Calculations with PBEsol, carried out in Quantum ESPRESSO, yielded the minimum optical phonon frequency and transverse speed of sound of the 11 crystals of space group I-4m2 that contain nitrogen shown in the table.

| crystal | min. optical phonon at Γ (cm⁻¹) | transverse speed of sound (km/s) |
|---|---|---|
| B3PN2 | 349.88 | 8.733 |
| AlB2N3 | 329.99 | 8.023 |
| AlB2PN2 | 277.82 | 7.199 |
| B3AsN2 | 257.08 | 6.951 |
| GaB2PN2 | 221.70 | 6.132 |
| Al2GaN3 | 209.35 | 5.169 |
| Al3PN2 | 172.54 | 4.932 |
| InB2PN2 | 159.13 | 4.826 |
| Al2GaAs2N | 71.44 | 3.279 |
| Sc2InN3 | 124.87 | 3.109 |
| YGa2N3 | 120.37 | 2.474 |

A higher minimum optical phonon frequency is in general accompanied by a higher transverse speed of sound. An exception is formed by Sc2InN3 and Al2GaAs2N: Sc2InN3 has the higher minimum optical phonon frequency (124.87 cm⁻¹ against 71.44 cm⁻¹), yet its transverse speed of sound is lower (3.109 km/s against 3.279 km/s). The 6 crystals that contain boron have a mean minimum optical phonon frequency of 265.93 cm⁻¹, against 139.71 cm⁻¹ for the remaining ones.